This table holds calculated defect formation energy and maximum shift of a host atom for 19 tellurium interstitials in crystals that contain tellurium. The method was PET-OMat-S+D3(BJ), and the program was UPET 0.3.1.

| crystal | crystal structure | defect | defect formation energy (eV) | max. shift of a host atom (Å) |
|---|---|---|---|---|
| ScSbTe2Se | R3m | Te interstitial, cell of 36 atoms | 2.12 | 1.354 |
| ZnTe | I-4m2 | Te interstitial, +1.2% biaxial strain in the (001) plane, cell of 33 atoms | 2.20 | 1.375 |
| BiSb3Te3Se3 | R3m | Te interstitial, cell of 31 atoms | 1.68 | 1.416 |
| Ga2In2TeSe3 | P3m1 | Te interstitial, cell of 33 atoms | 1.86 | 2.635 |
| Sb2Te2Se | R3m | Te interstitial, cell of 36 atoms | 1.94 | 1.685 |
| Cd2Sb2Te5 | P-3m1 | Te interstitial, cell of 37 atoms | 1.94 | 1.177 |
| Mo2TeSe3 | P3m1 | Te interstitial, cell of 25 atoms | 3.42 | 2.820 |
| Sb6Te8S | C2/m | Te interstitial, cell of 31 atoms | 1.92 | 1.454 |
| W4TeSe7 | P3m1 | Te interstitial, cell of 37 atoms | 2.92 | 1.820 |
| Bi2Sb2Te3Se3 | R3m | Te interstitial, cell of 31 atoms | 1.97 | 1.085 |
| Sr2Li2TeC | Pmn2_1 | Te interstitial, cell of 25 atoms | -0.58 | 1.537 |
| Mo3TeSeS4 | Cm | Te interstitial, cell of 28 atoms | 4.62 | 1.625 |
| GaCuTe2 | I-42d | Te interstitial, cell of 33 atoms | 2.28 | 1.373 |
| Sb2Te3 | R-3m | Te interstitial, +3% biaxial strain in the (0001) plane, cell of 36 atoms | 2.11 | 1.183 |
| Hf4TeSe6S | Pm | Te interstitial, cell of 25 atoms | 2.66 | 1.933 |
| BiSbTe2Se | Cm | Te interstitial, cell of 31 atoms | 1.41 | 1.666 |
| Ga3InTe4 | P3m1 | Te interstitial, cell of 33 atoms | 1.25 | 1.301 |
| NaSbTe2 | R-3m | Te interstitial, cell of 29 atoms | 1.74 | 1.119 |
| MgCdTe2 | P-4m2 | Te interstitial, cell of 33 atoms | 1.39 | 1.420 |

The largest maximum shift of a host atom is that of the Te interstitial in Mo2TeSe3, at 2.820 Å, and the smallest is that of the Te interstitial in Bi2Sb2Te3Se3, at 1.085 Å. In these data, maximum shift of a host atom does not follow defect formation energy in any clear way. For the 10 crystals that contain selenium, the maximum shift of a host atom averages 1.804 Å. The remaining crystals average 1.327 Å.

The defects carry no charge, and their energies assume exchange of atoms with the pure elements.